### Point defects in crystals that contain aluminium: computed maximum atomic spin moment and density of states near the Fermi level

The table below lists maximum atomic spin moment and density of states near the Fermi level for 12 point defects in crystals that contain aluminium, all calculated with WC in FLEUR. All structures used here come from an earlier relaxation with PBEsol.

| crystal | crystal structure | defect | max. spin moment of an atom (μB) | DOS within 0.4 eV of the Fermi level (states/eV per atom) |
|---|---|---|---|---|
| Ti3AlCo4 | Im-3m | Sn-doped, cell of 32 atoms | 0.65 | 0.88 |
| MnAlNi2 | Heusler | 25% Cr | 3.13 | 0.80 |
| Al2FeIr | Heusler | 25% Zn | 0.84 | 0.79 |
| Al2CoCu3 | R-3m | 16.7% Pt | 0.59 | 0.73 |
| NbAlNi2 | Heusler | Mn-doped, cell of 32 atoms | 3.36 | 0.72 |
| AlFe3H | Pm-3m | 25% Cd | 2.17 | 0.68 |
| MnAlCo2 | Heusler | 25% Ni | 2.78 | 0.50 |
| MnAlGe | P4/nmm | 25% Co | 1.64 | 0.50 |
| Al2CoNi | P4/mmm | Zn-doped, cell of 32 atoms | 0.48 | 0.49 |
| Al4CoCu2Ir | P4mm | 25% Ge | 0.05 | 0.41 |
| Al2Cu | antifluorite | Mn-doped, cell of 24 atoms | 1.63 | 0.38 |
| VAl3 | I4/mmm | 20% Cr | 0.91 | 0.34 |

We could not find any clear link between maximum atomic spin moment and density of states near the Fermi level in these results. The maximum atomic spin moment is largest for Mn-doped NbAlNi2, at 3.36 μB, and smallest for Al4CoCu2Ir with 25% Ge, at 0.05 μB. If we split the table, the 3 crystals that contain manganese come to 2.52 μB on average for maximum atomic spin moment, and the remaining ones to 1.19 μB.